Calculated change in volume per atom and distance to the site's neighbours of point defects in crystals that contain titanium

Each row of the table corresponds to one of 14 point defects in crystals that contain titanium and gives its change in volume per atom and distance to the site's neighbours. The values were calculated with r2SCAN using GPAW.

```
crystal	crystal structure	defect	change in volume (%)	mean distance to neighbours (Å)
Ti3MoSi4	Pm	25% Sn	9.90	2.7563
Ti3NbC4	Pmmm	25% B	2.66	2.2262
TiCrP	P-62m	16.7% As	1.92	2.3731
TiPtSi	Pnma	25% As	1.78	2.6415
Ti3NbN4	Cmmm	25% C	1.59	2.1255
Ti2CuS4	spinel	12.5% Cl	1.24	2.5675
ZrTi3N4	Cmmm	25% O	1.20	2.2710
Ti	hcp	6.25% Mg	0.95	2.9273
ZrTi3Nb2N6	P4/mmm	16.7% C	0.84	2.1595
TiRu	CsCl type	25% W	0.75	2.6657
Ti3NiSi4	Pmc2_1	16.7% Ta	0.27	2.6570
TiGe2	Fddd	12.5% Ta	0.18	2.7947
Ti5TaAl2C4	P3m1	25% Zn	-0.10	2.9651
ZrTiC2	R-3m	14.3% W	-0.34	2.1910
```

No clear trend connects the change in volume per atom with the distance to the site's neighbours here. Splitting the table into the 3 crystals that contain silicon and all others gives mean changes in volume per atom of 3.98 % and 0.99 %, respectively.